### Table of defect formation energy, maximum shift of a host atom and outward shift of the neighbours for point defects in crystals that contain tellurium

The table lists defect formation energy, maximum shift of a host atom and outward shift of the neighbours for 8 point defects in crystals that contain tellurium, calculated with PET-OMat-S+D3(BJ) in UPET.

| crystal | crystal structure | defect | defect formation energy (eV) | max. shift of a host atom (Å) | mean outward shift of neighbours (Å) |
|---|---|---|---|---|---|
| CrSiTe3 | – | Cr-on-Si antisite, sheet, cell of 30 atoms | 1.3 | 0.6 | -0.09 |
| Cs4CdHgTe2 | R-3m | Te vacancy, −2% biaxial strain in the (0001) plane, cell of 31 atoms | 3.1 | 0.3 | 0.06 |
| Bi2SbTe3 | P3m1 | Sb vacancy (site 2 of 2), cell of 35 atoms | 0.9 | 0.2 | 0.00 |
| In2CdTe4 | I-4 | In-on-Cd antisite, cell of 35 atoms | 0.2 | 0.1 | -0.01 |
| BiSbTe3 | – | Sb-on-Te antisite (next to 4 Bi and 2 Sb), sheet, cell of 20 atoms | 1.1 | 0.1 | -0.07 |
| InTe | P6_3/mmc | Te vacancy, cell of 31 atoms | 2.2 | 0.4 | -0.38 |
| Bi3Te2Se | P3m1 | Bi-on-Se antisite (3-fold site), cell of 36 atoms | 0.7 | 0.1 | 0.03 |
| Sb2Te3 | R-3m | Te-on-Sb antisite, cell of 35 atoms | 0.9 | 0.1 | 0.03 |

On the whole, defect formation energy follows maximum shift of a host atom. Entries with a larger maximum shift of a host atom mostly show a higher defect formation energy. The tendency does not hold for the Cr-on-Si antisite in CrSiTe3 compared with the Te vacancy in Cs4CdHgTe2. Although the maximum shift of a host atom of the Cr-on-Si antisite in CrSiTe3 is larger (0.6 Å against 0.3 Å), its defect formation energy, 1.3 eV, is lower than the 3.1 eV of the Te vacancy in Cs4CdHgTe2.